The table below lists the mean nearest-neighbour distance and formation energy of 19 crystals of space group P-43m that contain phosphorus, all calculated with r2SCAN in the unnamed code.

```
crystal     mean nearest-neighbour distance (Å)  formation energy (eV/atom)
Y3ZnTlP4                                  2.631                       -0.96
Ga4Sb3P                                   2.512                       -0.25
Zn3As2P4                                  2.457                        0.09
In4PN3                                    2.239                       -0.02
Ga4SbP3                                   2.417                       -0.39
Na4Zn4AsP3                                2.644                       -0.37
Ga4P3N                                    2.160                       -0.39
AlGa3P4                                   2.364                       -0.58
Li4Zn4As3P                                2.514                       -0.63
Al4Sb3P                                   2.524                       -0.34
Al4PN3                                    1.992                       -1.10
Zn4Cu4AsP3                                2.437                       -0.11
Cd4Cu4AsP3                                2.571                        0.04
AlIn3P4                                   2.452                       -0.46
NaSrIn3P4                                 2.656                       -0.43
Al3GaP4                                   2.370                       -0.69
Mg3As2P4                                  2.522                       -0.16
Cu4Sn4AsP3                                2.684                        0.38
In4P3N                                    2.356                       -0.20
```

Of all the crystals in the table, Cu4Sn4AsP3 has the highest formation energy at 0.38 eV/atom, while Al4PN3 has the lowest formation energy at -1.10 eV/atom. Knowing the mean nearest-neighbour distance of a crystal here tells you little about its formation energy. A calculation of this kind cannot tell us whether a crystal can be made, and some of the crystals listed here exist only on paper.